Here are calculated values for 9 crystals of space group Cm, covering band gaps, obtained with SCAN using VASP 6.6.1. Before these calculations, all structures had been relaxed with r2SCAN. The mean atomic mass is included for reference and follows from the formula, not from any calculation.

| crystal | band gap (eV) | mean atomic mass (u) |
|---|---|---|
| GaAl3N4 | 4.071 | 26 |
| AlGaAsP | 1.724 | 51 |
| Si5SnC6 | 1.205 | 28 |
| YSc2AlN4 | 0.812 | 33 |
| MgCd2Hg3S6 | 0.625 | 87 |
| Cs4As3Cl3 | 0.570 | 86 |
| Al2In4Sb3As3 | 0.000 | 92 |
| CrFeCo2N4 | 0.000 | 35 |
| In5Ag4Sn3 | 0.000 | 113 |

Crystals with a larger band gap tend to have a lower mean atomic mass, though the trend is not strict. This does not hold for MgCd2Hg3S6 and CrFeCo2N4: the band gap of MgCd2Hg3S6 is larger (0.625 eV compared with 0.000 eV), but its mean atomic mass is higher, 87 u against 35 u. Averaged over the 4 entries that contain aluminium, the band gap is 1.652 eV, while the remaining crystals average 0.480 eV. As with any calculation of this kind, it remains open whether all of these crystals can be made, and some of them exist only on paper.